Calculations with LDA in PySCF were carried out for 6 crystals of space group P3m1 that contain sulfur. The table gives the resulting minimum direct gaps. Prior to these calculations, all structures had been relaxed using r2SCAN+rVV10. The mean atomic mass is derived from the formula alone and does not come from the calculations. Not all of the crystals considered need be obtainable in practice. Calculations of this kind do not decide the matter, and some exist only on paper.

```
crystal    mean atomic mass (u)  minimum direct gap (eV)
Mo2Te2SeS                    93                      0.2
GeBi3SbS7                    87                      0.5
ScGeBi3S7                    81                      0.9
PtSn3SeS7                    71                      1.1
W2MoS6                       73                      1.5
GeS                          52                      1.5
```

In most cases, a crystal with a larger minimum direct gap has a lower mean atomic mass. The tendency does not hold for W2MoS6 and PtSn3SeS7. Although the minimum direct gap of W2MoS6 is larger (1.5 eV, compared with 1.1 eV), its mean atomic mass of 73 u is higher than the 71 u of PtSn3SeS7.